Summary of distance to the site's neighbours and change in volume per atom in point defects in crystals that contain niobium

MACE-MPA-0 calculations in MACE give the distance to the site's neighbours and change in volume per atom shown below for 12 point defects in crystals that contain niobium.

| crystal | crystal structure | defect | mean distance to neighbours (Å) | change in volume (%) |
|---|---|---|---|---|
| Hf3TaNb2N6 | P3m1 | Ti-doped, cell of 48 atoms | 2.214 | -0.7 |
| Nb5C2N3 | P-6m2 | 5% Ti | 2.246 | -0.4 |
| ZrNb2 | cubic Laves | 12.5% Hf | 3.284 | -0.2 |
| Nb6InSn | Pm-3 | Sb-doped, cell of 32 atoms | 2.959 | 0.0 |
| Hf4Nb2CN5 | P-3m1 | 5% O | 2.323 | 0.1 |
| Li2TaNbO6 | R-3 | Sn-doped, cell of 40 atoms | 2.069 | 0.2 |
| TaNb4N5 | Cm | 6.67% O | 2.270 | 0.2 |
| Ta3NbN4O4 | Cm | 8.33% C | 1.989 | 0.3 |
| NbCrP | Pnma | 12.5% Zr | 2.837 | 1.3 |
| TaNbO5 | P2/m | 10% H | 1.896 | 1.5 |
| Ta2Nb3CN4 | P3m1 | Si-doped, cell of 40 atoms | 2.401 | 2.2 |
| TaNbC2 | R-3m | P-doped, cell of 28 atoms | 2.413 | 2.5 |

The change in volume per atom spans from -0.7 % for Ti-doped Hf3TaNb2N6 to 2.5 % for P-doped TaNbC2. In this set, the change in volume per atom does not follow the distance to the site's neighbours in any clear way.